## Sheets that contain germanium and their mean nearest-neighbour distance and band gap

The mean nearest-neighbour distance and band gap in this table came from LDA calculations run in SIESTA 5.4.2, one for each of the 10 sheets that contain germanium.

| crystal | form | mean nearest-neighbour distance (Å) | band gap (eV) |
|---|---|---|---|
| ZnGeBr6 | single layer | 2.51 | 1.3 |
| GeS | single layer | 2.39 | 1.2 |
| Ge2SeS | single layer | 2.47 | 1.1 |
| GeSe | single layer | 2.54 | 1.0 |
| GeTe | single layer | 2.72 | 0.7 |
| GeSe2 | single layer | 2.57 | 0.0 |
| GeTeSe | 4 layers | 2.69 | 0.0 |
| GeSnBi4Se8 | single layer | 2.82 | 0.0 |
| GeSb2Te2Se2 | 2 layers | 2.86 | 0.0 |
| GeBiSbTe4 | 2 layers | 2.99 | 0.0 |

When we lined up mean nearest-neighbour distance against band gap, the crystals with a larger mean nearest-neighbour distance mostly had a smaller band gap, though not in every case. Take GeTe and GeSe2. GeTe had a larger mean nearest-neighbour distance (2.72 Å vs. 2.57 Å) but a larger band gap (0.7 eV vs. 0.0 eV), which went against the trend. We grouped together the 4 crystals that contain tellurium. Their band gap averaged 0.2 eV, while the other crystals averaged 0.8 eV.